## Calculated minimum direct gap and mean nearest-neighbour distance of crystals that contain hafnium

Minimum direct gap and mean nearest-neighbour distance, calculated with TPSS in VASP, for 20 crystals that contain hafnium. Values are below.

```
crystal     structure  minimum direct gap (eV)  mean nearest-neighbour distance (Å)
Ca2HfPbO6      P4/mmm                     1.57                                2.227
SrHf3O6           R32                     0.25                                2.096
BaSrHfSnO6      F-43m                     4.03                                2.239
Hf3N4           Fd-3m                     1.12                                2.115
KLaHf2O6         Amm2                     3.85                                2.199
MgHfO3            R3c                     5.31                                2.041
HfSnN2F2        P-4m2                     1.74                                2.133
HfTiN2F2        P-4m2                     2.46                                2.111
HfS2           Pca2_1                     1.54                                2.524
BaSrHfTiO6      F-43m                     2.55                                2.169
HfZnO3            R3c                     3.57                                2.025
Zr3Hf2O10        R-3m                     3.77                                2.194
HfSiC2            R3m                     1.25                                1.970
HfSi2GeO8          P3                     4.81                                1.660
Zr3HfO8         I-42m                     4.26                                2.083
HfWO5          Pmn2_1                     0.94                                1.903
ZrHfO4          P-4m2                     4.44                                2.081
HfO2           Pca2_1                     4.68                                2.067
SrHfO3           R-3c                     4.32                                2.175
HfO2         fluorite                     3.88                                2.191
```

Sorting by minimum direct gap says little about mean nearest-neighbour distance here. Mean minimum direct gap for the 15 crystals that contain oxygen: 3.48 eV. For the rest: 1.62 eV. Largest value of minimum direct gap is for MgHfO3 (5.31 eV). Smallest is for SrHf3O6 (0.25 eV).